SCAN calculations in VASP 6.6.1 give the maximum atomic spin moments shown below for 18 crystals of three elements. These calculations use structures relaxed with r2SCAN. The mean atomic mass is not a calculated result but follows from the formula.

```
crystal   structure  max. spin moment of an atom (μB)  mean atomic mass (u)
CrBO3          R-3c                             2.875                 22.16
MnSO4          Cmcm                             4.599                 25.17
VCrO4          Cmcm                             2.794                 27.82
Cr2CoO4      spinel                             2.855                 32.42
TiNbO4        I-4m2                             0.491                 34.13
NbVO4         I-4m2                             1.807                 34.64
HfVF6         Fm-3m                             2.681                 42.93
Co3NiSi2         Pm                             1.138                 48.61
TaVO4         I-4m2                             1.860                 49.31
Hf3VO8        P-4m2                             1.103                 59.53
GaFeCo2     Heusler                             2.895                 60.86
CsCrS2         R-3m                             3.047                 62.26
HfCrN2        P-3m1                             2.443                 64.62
Nb2FeCo3   P6_3/mmc                             2.693                 69.74
CrGe2Se3       Immm                             3.842                 72.36
Fe6CoPt      P4/mmm                             2.962                 73.64
Nb2Co3Ru   P6_3/mmc                             1.489                 77.28
LaNiPd4        Cmmm                             0.860                103.88
```

MnSO4 shows the largest maximum atomic spin moment here (4.599 μB), while TiNbO4 shows the smallest (0.491 μB). Here the maximum atomic spin moment and the mean atomic mass are not clearly related.

CrBO3 and GaFeCo2 have nearly the same maximum atomic spin moment (2.875 μB, 2.895 μB) but clearly different mean atomic masses (22.16 u, 60.86 u). Averaged over the 4 crystals that contain niobium, the maximum atomic spin moment is 1.620 μB. For the rest it is 2.568 μB.